Results for crystals that contain yttrium: shear modulus, linear thermal expansion coefficient at 300 K and Poisson's ratio

This table gives calculated values, not measured ones: the shear modulus, linear thermal expansion coefficient at 300 K and Poisson's ratio of 11 crystals that contain yttrium, obtained with PET-OMAD-S in UPET 0.3.1.

```
crystal,shear modulus (GPa),linear thermal expansion at 300 K (×10⁻⁶/K),Poisson's ratio
YTaSe4 (P2/c),23,10,0.3408
YGa (Cmcm),38,14,0.2531
YBi (rock salt),33,13,0.2620
YScPt2Sb2 (P-4m2),53,10,0.2934
Y2AgAu (Heusler),31,16,0.3280
Y2SbP (P4/mmm),44,10,0.2553
YSc3Pt4Sb4 (P-43m),55,9,0.2977
K3LaY2Te6 (C2/m),15,20,0.2695
Y2PS (P4/mmm),53,8,0.2642
LaY3Se4 (Pm-3m),25,15,0.3612
Y2ZnHg (Heusler),29,14,0.3079
```

Y2PS marks the lower end of the linear thermal expansion coefficient at 300 K values with 8 ×10⁻⁶/K, and K3LaY2Te6 the upper end with 20 ×10⁻⁶/K. Where the linear thermal expansion coefficient at 300 K is larger, the shear modulus is mostly lower. Counter to this tendency, the shear modulus of YGa (38 GPa) is higher than that of YTaSe4 (23 GPa), even though the linear thermal expansion coefficient at 300 K of YGa is larger (14 ×10⁻⁶/K vs 10 ×10⁻⁶/K). For the 3 crystals that contain antimony, the mean linear thermal expansion coefficient at 300 K comes to 10 ×10⁻⁶/K. The remaining crystals average 14 ×10⁻⁶/K. These results do not establish that every crystal listed can be synthesised. Some are known only as calculated structures.